Calculated distance to the site's neighbours, change in volume per atom and substitution energy: point defects in crystals that contain lanthanum

Below are distance to the site's neighbours, change in volume per atom and substitution energy for 9 point defects in crystals that contain lanthanum. The values were computed with MACE-MPA-0, using MACE.

```
crystal,crystal structure,defect,mean distance to neighbours (Å),change in volume (%),substitution energy (eV)
LaNdH6,R-3m,"Ba-doped, cell of 32 atoms",2.557,3.9,1.01
La3GaO,Pm-3m,"Cl-doped, cell of 40 atoms",2.670,3.1,4.58
LaOs4P12,Im-3,"As-doped, cell of 34 atoms",2.425,0.8,0.52
LaAl2Ru2B,P4/mmm,"Pt-doped, cell of 24 atoms",2.160,0.2,-0.49
LaAlO3,R-3c,"H-doped, cell of 40 atoms",1.984,-0.6,4.66
La3Co4Sn13,Pm-3n,"Al-doped, cell of 40 atoms",3.231,-0.8,0.47
LaIn5Ir,P4/mmm,"Al-doped, cell of 28 atoms",3.292,-1.0,0.30
LaC2,I4/mmm,"Y-doped, cell of 24 atoms",2.749,-2.1,0.20
La4BiSb3,Pm-3m,"S-doped, cell of 32 atoms",3.173,-2.1,-2.10
```

The highest substitution energy belongs to H-doped LaAlO3, at 4.66 eV. The lowest belongs to S-doped La4BiSb3, at -2.10 eV. The table shows a tendency toward a larger change in volume per atom in crystals with a higher substitution energy.

Against the tendency: substitution energy 4.66 eV for H-doped LaAlO3 and 1.01 eV for Ba-doped LaNdH6, change in volume per atom -0.6 % and 3.9 %. The change in volume per atom of H-doped LaAlO3 is thus smaller despite its higher substitution energy. For Cl-doped La3GaO and H-doped LaAlO3, substitution energy is almost the same (4.58 eV, 4.66 eV), while change in volume per atom is clearly not (3.1 %, -0.6 %).

All defects are neutral, and their energies are for atom exchange with the pure elements.